For 12 crystals that contain oxygen, the mean nearest-neighbour distance and effective hole mass were calculated with PBE using SIESTA, and the results are collected in the table below. Note the mean atomic mass column: it comes straight from the formula rather than from the calculations.

```
crystal,structure,mean nearest-neighbour distance (Å),mean atomic mass (u),hole mass (mₑ)
AgNO3,R-3c,1.52,34,2.4
BaHfTiSnO6,F-43m,2.18,58,0.9
ScPO4,I4_1/amd,1.67,23,2.4
MgHfO3,C2/m,1.99,50,2.1
BiSb3PClO4,Cm,2.36,70,0.7
YTaO4,P2_1/c,2.03,56,3.4
TiGe2SnO6,P4/mmm,2.11,41,1.4
Ta2NbVO10,Pm,1.83,48,2.4
MgZnO2,Pm,2.00,30,0.9
BaZrAl2O6,P4/mmm,2.02,38,0.8
K2MgHfO4,C2/m,2.27,43,2.1
ZnCdSnO3,Pmm2,2.05,57,1.3
```

BiSb3PClO4 has the largest mean nearest-neighbour distance in the table, at 2.36 Å, whereas the smallest mean nearest-neighbour distance belongs to AgNO3, at 1.52 Å. There is a general tendency for the mean nearest-neighbour distance to rise with the mean atomic mass: a higher mean atomic mass mostly goes with a larger mean nearest-neighbour distance. MgHfO3 and TiGe2SnO6 go against this tendency. The mean atomic mass is higher for MgHfO3 (50 u) than for TiGe2SnO6 (41 u), whereas the mean nearest-neighbour distance of MgHfO3, 1.99 Å, is smaller than that of TiGe2SnO6, 2.11 Å.

Not all of these crystals are necessarily obtainable in practice. Some exist only on paper, and calculations like these cannot settle the question.